## Table of point defects in crystals that contain oxygen with maximum gap near the Fermi level and maximum shift of a host atom

For 10 point defects in crystals that contain oxygen I calculated the maximum gap near the Fermi level and maximum shift of a host atom with PBEsol, using Quantum ESPRESSO 7.5, and collected the results in the table below.

```
crystal    crystal structure                                                                   defect  max. gap near the Fermi level (eV)  max. shift of a host atom (Å)
BaTiO3                  P4mm  O interstitial, −1% biaxial strain in the (001) plane, cell of 31 atoms                                1.77                          0.741
Al4GeO8                 C2/m                               Al vacancy (4-fold site), cell of 25 atoms                                3.60                          0.249
NaNO2                   Imm2                                        Na interstitial, cell of 33 atoms                                2.23                          0.423
SiO2                      C2                                O vacancy (site 5 of 5), cell of 35 atoms                                4.66                          0.235
La2TaNbO8                 P2                               La vacancy (site 2 of 2), cell of 23 atoms                                2.55                          0.293
WO3                ReO3 type                                        Li interstitial, cell of 33 atoms                                0.71                          0.033
Sc2AlGaO6                 R3                                      Ga-on-Al antisite, cell of 40 atoms                                4.42                          0.063
ScNbO4                  P2/c                                        Sc interstitial, cell of 25 atoms                                2.37                          0.449
Li2TaNbO6                 R3                                         O interstitial, cell of 41 atoms                                2.85                          0.776
BaTi2PbO6               I4mm                               O vacancy (next to 1 Ti), cell of 29 atoms                                1.56                          0.555
```

The largest maximum shift of a host atom in the table belongs to the O interstitial in Li2TaNbO6 (0.776 Å). The smallest belongs to the Li interstitial in WO3 (0.033 Å). Maximum gap near the Fermi level and maximum shift of a host atom don't seem to be connected in any obvious way here.